Calculations with PBE in the unnamed code provided the density and volume per atom of the 17 crystals that contain oxygen in the table. The mean atomic mass in the table is determined by the composition alone and is not an output of the calculations.

| crystal | structure | density (g/cm³) | mean atomic mass (u) | volume per atom (Å³) |
|---|---|---|---|---|
| Hg2O | F-43m | 10.99 | 139.06 | 21.0 |
| PbO2 | P4_2/nmc | 9.66 | 79.73 | 13.7 |
| SrTa2O5 | Cmmm | 8.70 | 66.19 | 12.6 |
| Ta2Si2O | P6/mmm | 7.78 | 86.81 | 18.5 |
| BiVO4 | I4_1/a | 6.84 | 53.99 | 13.1 |
| Ge2BiO2 | P4mm | 6.81 | 77.25 | 18.8 |
| ZrPb2O5 | P6/mmm | 6.71 | 73.20 | 18.1 |
| Zn3GeO | P4/mmm | 6.14 | 56.95 | 15.4 |
| ZnO | Fdd2 | 6.03 | 40.69 | 11.2 |
| BaTiO3 | Cmmm | 5.96 | 46.64 | 13.0 |
| Bi2Te2O | I-4m2 | 5.79 | 137.83 | 39.5 |
| Sn2TeO3 | P3m1 | 5.42 | 68.84 | 21.1 |
| LiTaO2 | Cmmm | 4.25 | 54.97 | 21.5 |
| SrAlO4 | P4/mmm | 3.79 | 29.77 | 13.1 |
| AlO | Pm-3m | 3.46 | 21.49 | 10.3 |
| Zn2BeS2O | P4/mmm | 2.49 | 36.65 | 24.4 |
| SiO2 | R32 | 2.03 | 20.03 | 16.4 |

Hg2O has the highest density of all entries, 10.99 g/cm³, while SiO2 has the lowest density, 2.03 g/cm³. The mean atomic mass tends to increase with the density: crystals whose density is higher mostly have a higher mean atomic mass. Compared with Bi2Te2O, SrTa2O5 has a higher density (8.70 g/cm³ against 5.79 g/cm³) and nevertheless a lower mean atomic mass (66.19 u against 137.83 u). Although the atoms of Bi2Te2O are heavier on average than those of SrTa2O5, its density is lower. This follows from its larger volume per atom, 39.5 Å³ against 12.6 Å³.